# Longitudinal speed of sound, Young's modulus, elastic constant C44 and elastic constant C12 for crystals that contain oxygen

For 10 crystals that contain oxygen, the longitudinal speed of sound, Young's modulus, elastic constant C44 and elastic constant C12 were calculated in UPET 0.3.1 with PET-MAD-S 1.6. The results are tabulated here.

| crystal | longitudinal speed of sound (km/s) | Young's modulus (GPa) | C44 (GPa) | C12 (GPa) |
|---|---|---|---|---|
| GeO2 (rutile) | 8.350 | 366 | 155.71 | 165 |
| SrGeO3 (cubic perovskite) | 7.709 | 334 | 163.50 | 115 |
| Li8GeO6 (P6_3cm) | 7.625 | 137 | 62.61 | 47 |
| ReO3 (ReO3 type) | 7.621 | 335 | 76.02 | 73 |
| Ba3ZrSn2O9 (P-3m1) | 6.536 | 252 | 106.48 | 85 |
| CdMoSiO6 (P312) | 6.360 | 149 | 36.58 | 171 |
| ZnO (rock salt) | 6.322 | 199 | 95.59 | 143 |
| CaMoGeO6 (P312) | 6.303 | 130 | 42.13 | 132 |
| HfO2 (rutile) | 6.293 | 281 | 109.23 | 192 |
| ZnIn2O4 (spinel) | 5.926 | 163 | 74.41 | 122 |

- For GeO2 the Young's modulus is 366 GPa, the highest Young's modulus listed. For CaMoGeO6 it is 130 GPa, the lowest Young's modulus listed.
- A higher elastic constant C44 mostly goes with a higher Young's modulus in this table.
- Ba3ZrSn2O9 has a higher elastic constant C44 than ReO3 (106.48 GPa against 76.02 GPa). Its Young's modulus is nevertheless lower: 252 GPa against 335 GPa.